The values of minimum direct gaps shown here for 19 crystals of four elements were obtained from calculations with HSE06@PBE, run in GPAW. Before these calculations, all structures were relaxed with PBE. The mean atomic mass in the table comes from the formula of each crystal rather than from the calculations.

```
crystal             mean atomic mass (u)  minimum direct gap (eV)
MgZnSi2O6 (Pmc2_1)                 24.18                      6.4
MgAl2SnO6 (R32)                    29.30                      3.0
MgHfSi2O7 (C2)                     33.72                      6.6
AlGa4AsN6 (P3m1)                   38.74                      1.3
HfSi2SnO8 (C2)                     40.11                      5.2
MgCdGe2O4 (Pm)                     43.25                      3.2
NaLaZr2O6 (I-42m)                  44.03                      5.7
ZrGeSn2O8 (I-4)                    44.11                      3.5
MgZn3Cd2O6 (C222)                  45.10                      2.0
NaLaSn2O6 (Fm-3m)                  49.53                      3.0
KTaSO2 (P4mm)                      56.82                      3.7
Ag4GeCS6 (Cm)                      59.04                      1.5
YGaPbO4 (I4mm)                     61.40                      2.4
Sr6SiGeO2 (Imm2)                   65.84                      0.7
AlGa7As7P (Cm)                     66.90                      1.1
AlGa3InAs5 (Cm)                    72.56                      0.8
MgZnCd2Se4 (I-4)                   78.80                      1.9
KLiAu2S2 (Amm2)                    84.02                      3.0
MgCd3Te2Se2 (P3m1)                 96.83                      1.2
```

In minimum direct gap, the table spans from Sr6SiGeO2, at 0.7 eV, up to MgHfSi2O7, at 6.6 eV. There is a general tendency for a higher mean atomic mass to go with a smaller minimum direct gap. The tendency does not hold for KTaSO2 and AlGa4AsN6. Although the mean atomic mass of KTaSO2 is higher (56.82 u compared with 38.74 u), its minimum direct gap of 3.7 eV is larger than the 1.3 eV of AlGa4AsN6. The mean minimum direct gap is 1.1 eV for the 3 crystals that contain arsenic and 3.3 eV for all other entries.